### Calculated density of states near the Fermi level and Fermi velocity for crystals of the CsCl type

The table covers 13 crystals of the CsCl type. Its columns give the density of states near the Fermi level and Fermi velocity, computed with WC in Elk. Structural relaxation was done first, with PBEsol, not with the method used for the values here. The mean atomic mass is not a calculated result. It follows directly from the formula.

```
crystal  DOS within 0.2 eV of the Fermi level (states/eV per atom)  mean atomic mass (u)  mean Fermi velocity (×10⁵ m/s)
CoSi                                                           0.9                  43.5                             2.5
MgZr                                                           0.6                  57.8                             3.1
TiTa                                                           2.0                 114.4                             3.8
TiPt                                                           1.4                 121.5                             4.0
WSi                                                            1.1                 106.0                             4.7
ScAu                                                           0.8                 121.0                             5.2
TaNb                                                           1.4                 136.9                             5.7
SrTl                                                           0.6                 146.0                             7.6
CaTl                                                           0.5                 122.2                             9.1
AlPt                                                           0.3                 111.0                             9.4
InPd                                                           0.4                 110.6                             9.9
GaAg                                                           0.4                  88.8                            11.6
MgTl                                                           0.4                 114.3                            13.4
```

- On the whole, a crystal with a higher Fermi velocity has a lower density of states near the Fermi level. This is a tendency, not a law.
- TaNb and MgZr break the pattern. With 5.7 ×10⁵ m/s against 3.1 ×10⁵ m/s, TaNb has the higher Fermi velocity. Its density of states near the Fermi level of 1.4 states/eV per atom is higher than the 0.6 states/eV per atom of MgZr.
- The same happens with TiPt and CoSi. Of the two, TiPt has the higher Fermi velocity: 4.0 ×10⁵ m/s as against 2.5 ×10⁵ m/s. But the density of states near the Fermi level of TiPt is higher than that of CoSi, at 1.4 states/eV per atom as against 0.9 states/eV per atom.
- MgTl has the highest Fermi velocity in the table, at 13.4 ×10⁵ m/s. CoSi has the lowest Fermi velocity, at 2.5 ×10⁵ m/s.